### Worked example: bulk modulus, elastic constant C33 and formation energy for crystals that contain aluminium

The table lists 12 crystals that contain aluminium together with their bulk modulus, elastic constant C33 and formation energy. All values were calculated with PET-OMat-S in UPET.

```
crystal,bulk modulus (GPa),C33 (GPa),formation energy (eV/atom)
Al4InN5 (R-3m),218.2,508,-0.87
ScAlN2 (P4/mmm),209.2,369,-1.44
NbAl2Co8W (P3m1),201.2,332,-0.16
AlNiCuW (P4mm),183.8,208,-0.13
TaCrAlC (P6_3mc),159.4,257,-0.32
Ti2AlRu (Heusler),144.9,159,-0.44
Al3CoNiCu (P4mm),144.8,186,-0.50
AlB3As2P2 (R3m),107.2,244,-0.10
AlGa2AsP2 (I-4m2),72.1,112,-0.45
Al7Sb2As2P3 (R3m),64.2,134,-0.39
Al2Ga3BiAs4 (R3m),55.0,108,-0.27
Al4GaInSb6 (P3m1),45.0,92,-0.13
```

For Al4InN5 the elastic constant C33 is 508 GPa, the highest value in the table. For Al4GaInSb6 it is 92 GPa, the lowest value. Compare any two crystals in the table. In most cases, the one with the higher elastic constant C33 also has the higher bulk modulus. An example against the trend is AlB3As2P2 compared with Ti2AlRu. With 244 GPa against 159 GPa, AlB3As2P2 has the higher elastic constant C33. Its bulk modulus, however, is lower: 107.2 GPa against 144.9 GPa. Split the table into two groups. The 3 crystals that contain gallium have a mean elastic constant C33 of 104 GPa. The others have a mean of 266 GPa.